## Crystals that contain strontium, calculated maximum atomic spin moment, band gap on the k-point mesh and volume per atom

Table lists 9 crystals that contain strontium with maximum atomic spin moment, band gap on the k-point mesh and volume per atom, calculated with PBE+U in VASP 6.6.1. Zero stands for any gap under 0.1 eV.

| crystal | structure | max. spin moment of an atom (μB) | gap on the k-point mesh (eV) | volume per atom (Å³) |
|---|---|---|---|---|
| Sr2TiCrO6 | P1 | 2.0 | 0.12 | 11.98 |
| Sr2Ca2Fe9O17 | C2 | 4.3 | 0.15 | 12.58 |
| Sr4V3TlO12 | I4/mmm | 1.0 | 1.00 | 12.94 |
| Sr3Mn2O5F2 | I4/mmm | 3.7 | 1.66 | 13.83 |
| Sr3MnTlO6 | C2/c | 3.8 | 0.72 | 14.80 |
| SrTa2V2O11 | R-3m | 0.0 | 2.66 | 15.57 |
| SrGd2O4 | Pnma | 6.8 | 3.61 | 15.59 |
| BaSr3VO6 | R-3c | 1.0 | 1.33 | 15.71 |
| BaSrNiO3 | C2/c | 1.7 | 2.82 | 16.46 |

Of all entries, SrGd2O4 has the largest maximum atomic spin moment and SrTa2V2O11 the smallest (6.8 μB and 0.0 μB). In this set, volume per atom does not follow maximum atomic spin moment in any clear way.